Here are distance to the site's neighbours and change in volume per atom of 10 point defects in crystals that contain tungsten. Every number comes from a PET-OMAD-S calculation in UPET 0.3.1.

<table>
<tr><th>crystal</th><th>crystal structure</th><th>defect</th><th>mean distance to neighbours (Å)</th><th>change in volume (%)</th></tr>
<tr><td>Ta3WMo3</td><td>R3m</td><td>Sc-doped, −2.25% biaxial strain in the (0001) plane, cell of 28 atoms</td><td>2.945</td><td>0.208</td></tr>
<tr><td>W</td><td>Pm-3n</td><td>3.12% Ti</td><td>2.921</td><td>-0.055</td></tr>
<tr><td>WMo3</td><td>Cmmm</td><td>8.33% Ta</td><td>2.732</td><td>0.799</td></tr>
<tr><td>W2B</td><td>I4/mcm</td><td>Cr-doped, cell of 24 atoms</td><td>2.711</td><td>-1.371</td></tr>
<tr><td>WSi2</td><td>I4/mmm</td><td>Mo-doped, −3.6% biaxial strain in the (001) plane, cell of 27 atoms</td><td>2.571</td><td>-0.006</td></tr>
<tr><td>NbV2WSi8</td><td>Pmmm</td><td>Mn-doped, cell of 24 atoms</td><td>2.554</td><td>-1.193</td></tr>
<tr><td>WP</td><td>WC type</td><td>B-doped, cell of 36 atoms</td><td>2.365</td><td>-1.305</td></tr>
<tr><td>WC</td><td>WC type</td><td>O-doped, +0.5% biaxial strain in the (0001) plane, cell of 36 atoms</td><td>2.236</td><td>0.000</td></tr>
<tr><td>NbWSiC</td><td>Pmm2</td><td>12.5% N</td><td>2.194</td><td>-0.293</td></tr>
<tr><td>WO2</td><td>rutile</td><td>25% N</td><td>1.977</td><td>0.776</td></tr>
</table>

Change in volume per atom ranges from -1.371 % for Cr-doped W2B to 0.799 % for WMo3 with 8.33% Ta. Distance to the site's neighbours and change in volume per atom show no clear relation in this table. WMo3 with 8.33% Ta and Cr-doped W2B have nearly the same distance to the site's neighbours (2.732 Å and 2.711 Å) but clearly different change in volume per atom (0.799 % and -1.371 %).